This page gives calculated elastic constant C44, minimum optical phonon frequency and transverse speed of sound for 7 crystals that contain tantalum. The calculations were done in the unnamed plane-wave code at the HSE06 level.

| crystal | C44 (GPa) | min. optical phonon at Γ (cm⁻¹) | transverse speed of sound (km/s) |
|---|---|---|---|
| Ta2Al3Pt (P6_3/mmc) | 119.02 | 84 | 3.2 |
| TaW2Mo3 (P4/mmm) | 118.34 | 95 | 3.1 |
| TaRuGe (P-6m2) | 72.49 | 120 | 2.8 |
| Ta6CN2 (P-31m) | 172.19 | 126 | 3.1 |
| Ta2Al3Rh (P6_3/mmc) | 124.24 | 76 | 3.4 |
| TaAl10W (P312) | 105.72 | 117 | 4.2 |
| Ta2IrW (Heusler) | 134.80 | 141 | 2.7 |

The highest minimum optical phonon frequency in the table belongs to Ta2IrW (141 cm⁻¹), the lowest minimum optical phonon frequency to Ta2Al3Rh (76 cm⁻¹). There is a rough trend that the minimum optical phonon frequency is lower where the transverse speed of sound is higher. TaAl10W and Ta2Al3Pt go the other way. Although the transverse speed of sound of TaAl10W (4.2 km/s) is higher than that of Ta2Al3Pt (3.2 km/s), the minimum optical phonon frequency of TaAl10W (117 cm⁻¹) is higher than that of Ta2Al3Pt (84 cm⁻¹). The 3 crystals that contain aluminium have a mean minimum optical phonon frequency of 92 cm⁻¹, the others one of 120 cm⁻¹.